Density, mean nearest-neighbour distance and minimum direct gap for crystals that contain silicon

Below are the density, mean nearest-neighbour distance and minimum direct gap of 11 crystals that contain silicon. These were computed, not measured. We used r2SCAN as run in VASP 6.6.1. No calculation was needed for the mean atomic mass. The formula fixed it.

| crystal | density (g/cm³) | mean atomic mass (u) | mean nearest-neighbour distance (Å) | minimum direct gap (eV) |
|---|---|---|---|---|
| ZrSi3O8 (P3m1) | 2.12 | 25 | 1.64 | 5.03 |
| ZrSi2GeO8 (P3m1) | 2.30 | 29 | 1.66 | 4.78 |
| In2Si2O7 (C2/m) | 4.99 | 36 | 1.72 | 3.60 |
| ZnAl2SiN4 (Pm) | 4.07 | 25 | 1.81 | 3.01 |
| HfSi2C3 (Cmc2_1) | 6.36 | 45 | 1.93 | 0.55 |
| Y4SiO8 (C2/m) | 4.78 | 39 | 2.03 | 4.19 |
| Si3Ge (P2_1/m) | 3.15 | 39 | 2.37 | 0.53 |
| Si10GeSn5 (P2) | 4.03 | 59 | 2.46 | 0.15 |
| SiSn (P-3m1) | 4.49 | 73 | 2.54 | 0.48 |
| WSi2 (P6_422) | 9.95 | 80 | 2.56 | 0.85 |
| K3SiBr7 (P4/mbm) | 3.24 | 64 | 2.80 | 2.31 |

Minimum direct gap and mean atomic mass tended to move in opposite directions. A larger minimum direct gap usually came with a lower mean atomic mass. Compare WSi2 with Si10GeSn5. The minimum direct gap of WSi2 was 0.85 eV, that of Si10GeSn5 was 0.15 eV. The mean atomic mass came to 80 u and 59 u. So the mean atomic mass of WSi2 was higher, against the tendency.